**Calculated defect formation energy and outward shift of the neighbours of point defects in crystals that contain hafnium**

For 19 point defects in crystals that contain hafnium, the table gives defect formation energy and outward shift of the neighbours. The values come from PBE+D3(BJ) calculations run in the unnamed code.

| crystal | crystal structure | defect | defect formation energy (eV) | mean outward shift of neighbours (Å) |
|---|---|---|---|---|
| Hf5Se3S7 | P3m1 | Hf vacancy (site 2 of 5), cell of 44 atoms | 7.286 | -0.244 |
| Zr2Hf3Se10 | P-3m1 | Hf vacancy (site 1 of 2), cell of 44 atoms | 7.234 | -0.106 |
| ZrHf2S6 | C2/m | Hf vacancy, cell of 26 atoms | 7.174 | -0.036 |
| ZrHfTe2S2 | P3m1 | Hf-on-Zr antisite, cell of 24 atoms | 0.103 | -0.029 |
| Zr3HfSe7S | P3m1 | Hf-on-Zr antisite (site 1 of 3), cell of 36 atoms | 0.020 | -0.016 |
| ZrHf2Se6 | R-3 | Hf vacancy, cell of 35 atoms | 6.994 | -0.007 |
| HfSn3S8 | Cm | S vacancy (site 1 of 8), cell of 23 atoms | 1.790 | 0.030 |
| Hf2TeSe2S | P3m1 | S vacancy, cell of 23 atoms | 4.593 | 0.030 |
| ZrHf2Nb2S10 | Cm | Hf-on-Nb antisite (site 1 of 2), cell of 30 atoms | -1.490 | 0.033 |
| ZrHf3Se3S5 | Cm | Se vacancy (site 3 of 3), cell of 23 atoms | 3.528 | 0.047 |
| Hf3Sn3Te4Se2S6 | P3 | Hf vacancy, cell of 35 atoms | 4.954 | 0.051 |
| HfTaTeSe3 | Pm | Te-on-Se antisite (site 4 of 6), cell of 24 atoms | 0.840 | 0.054 |
| HfTe2 | CdI2 type | Te-on-Hf antisite, cell of 27 atoms | 4.490 | 0.085 |
| HfBrN | Pmmn | Hf vacancy, cell of 23 atoms | 12.099 | 0.109 |
| HfTeS | P3m1 | Te vacancy (site 1 of 4), cell of 35 atoms | 2.881 | 0.228 |
| HfS2 | CdI2 type | S vacancy, cell of 26 atoms | 1.444 | 0.311 |
| HfNbS4 | P-3m1 | S vacancy (next to 3 Nb), cell of 23 atoms | 2.704 | 0.330 |
| Hf2Te2SeS | Cm | Se vacancy, cell of 35 atoms | 3.190 | 0.338 |
| HfSeS | P3m1 | S vacancy, +1.5% biaxial strain in the (0001) plane, cell of 26 atoms | 4.113 | 0.343 |

No clear trend links outward shift of the neighbours to defect formation energy in this set. The mean outward shift of the neighbours is -0.016 Å among the 7 crystals that contain zirconium and 0.139 Å among the others. The outward shift of the neighbours is largest for the S vacancy in HfSeS and smallest for the Hf vacancy in Hf5Se3S7, at 0.343 Å and -0.244 Å respectively.

Each defect is neutral, and atoms added or removed are exchanged with the pure elements.